What follows is a table of 9 point defects in crystals that contain titanium. The density of states near the Fermi level, defect formation energy and outward shift of the neighbours given for each were calculated in the unnamed code with r2SCAN.

\begin{tabular}{lrrrrr}
\hline
crystal & crystal structure & defect & DOS within 0.4 eV of the Fermi level (states/eV per atom) & defect formation energy (eV) & mean outward shift of neighbours (Å) \\
\hline
TiTaC2 & R-3m & Ti-on-Ta antisite, cell of 28 atoms & 0.27 & -0.65 & -0.013 \\
Ti2NbWO8 & Pm & O vacancy (site 4 of 8), cell of 23 atoms & 0.32 & 5.70 & 0.019 \\
HfTi2N3 & P-3m1 & N vacancy (next to 6 Ti), cell of 23 atoms & 0.40 & 3.19 & 0.071 \\
Zr3TiPt4Si4 & Pm & Zr vacancy (next to 6 Pt, 5 Si and 4 Zr), cell of 23 atoms & 0.47 & 3.90 & -0.028 \\
TiSi & Cmmm & Ti vacancy, cell of 31 atoms & 0.59 & 0.54 & -0.056 \\
Ti2NbSi2 & P4/mbm & Si vacancy, cell of 29 atoms & 0.59 & 3.55 & 0.000 \\
TiAlNi2 & Heusler & Ni vacancy, cell of 31 atoms & 0.75 & 1.30 & -0.042 \\
Ti5Nb & P6/mmm & Nb-on-Ti antisite (11-fold site), cell of 36 atoms & 1.14 & -0.05 & 0.016 \\
TiNi5 & F-43m & Ni-on-Ti antisite, cell of 24 atoms & 1.25 & 2.04 & -0.005 \\
\hline
\end{tabular}

Of all the crystals in the table, the Ni-on-Ti antisite in TiNi5 has the highest density of states near the Fermi level, 1.25 states/eV per atom, and the Ti-on-Ta antisite in TiTaC2 the lowest, 0.27 states/eV per atom. If one sorts the table by outward shift of the neighbours, the density of states near the Fermi level shows no clear pattern along the list.